For 6 point defects in crystals that contain germanium, the distance to the site's neighbours and change in volume per atom were calculated with PBE, using the unnamed plane-wave code. The results are gathered in the table below.

```
crystal	crystal structure	defect	mean distance to neighbours (Å)	change in volume (%)
Si3GeC2	I-4m2	N-doped, cell of 30 atoms	1.93	-0.71
Ni3PtSi2Ge2	Amm2	12.5% Sb	2.55	1.96
SiGe6	R-3m	Al-doped, cell of 42 atoms	2.48	-0.10
Co2Ni2SiGe	Pm	12.5% Pt	2.64	2.38
SiGe3	R-3m	As-doped, +1% biaxial strain in the (0001) plane, cell of 32 atoms	2.54	0.36
GeSnP4O14	P1	12.5% Si	1.63	1.90
```

There is a tendency in the table for the distance to the site's neighbours to be larger where the change in volume per atom is larger. An exception is GeSnP4O14 with 12.5% Si. Its change in volume per atom (1.90 %) is larger than that of Al-doped SiGe6 (-0.10 %), while its distance to the site's neighbours (1.63 Å) is smaller than that of Al-doped SiGe6 (2.48 Å). The change in volume per atom of Co2Ni2SiGe with 12.5% Pt, 2.38 %, is the largest in the table, while that of N-doped Si3GeC2, -0.71 %, is the smallest.